## Crystals that contain tellurium: mean nearest-neighbour distance, minimum direct gap and formation energy

The data cover 13 crystals that contain tellurium. Their mean nearest-neighbour distance, minimum direct gap and formation energy were computed in the unnamed code at the r2SCAN+D3(BJ)-ATM level. No calculation was needed for the mean atomic mass. The formula determines it.

```
crystal     structure  mean atomic mass (u)  mean nearest-neighbour distance (Å)  minimum direct gap (eV)  formation energy (eV/atom)
In3BiTe5Se         Cm                127.04                                 2.88                     0.53                     −0.3229
Mg3CdTe4        P-4m2                 86.97                                 2.79                     2.51                     −0.9129
AgInTe2         I-42d                119.47                                 2.79                     0.58                     −0.3466
MgZnTe2        Pmc2_1                 86.22                                 2.68                     2.21                     −0.7721
Cd4TeSe3         P3m1                101.77                                 2.67                     0.59                     −0.6761
InCuTe2         I-42d                108.39                                 2.63                     0.48                     −0.3437
MoTeSe           Pnma                100.84                                 2.59                     1.17                     −0.5154
W4Te3Se5           Pm                126.08                                 2.58                     1.12                     −0.4040
Mo4Te3Se5          Pm                 96.79                                 2.58                     1.07                     −0.5721
Ga2TeSe           R3m                 86.50                                 2.50                     0.92                     −0.5215
TeH5C9ClO         P-1                 17.19                                 1.29                     1.06                     −0.1027
TeH6C8           P2_1                 15.32                                 1.22                     2.21                      0.0226
Te2H16C11         P-1                 13.91                                 1.20                     0.89                     −0.0405
```

The mean nearest-neighbour distance mostly rises with the mean atomic mass. Crystals with a higher mean atomic mass usually show a larger mean nearest-neighbour distance. W4Te3Se5 and Mg3CdTe4 go against this tendency. W4Te3Se5 has the higher mean atomic mass of the two (126.08 u against 86.97 u). Yet its mean nearest-neighbour distance is smaller (2.58 Å against 2.79 Å).

Another exception is the pair of MoTeSe and MgZnTe2. MoTeSe has the higher mean atomic mass, with 100.84 u against 86.22 u. Yet the mean nearest-neighbour distance of MoTeSe is smaller, with 2.59 Å against 2.68 Å. Among these crystals, the mean nearest-neighbour distance is largest for In3BiTe5Se (2.88 Å). It is smallest for Te2H16C11 (1.20 Å).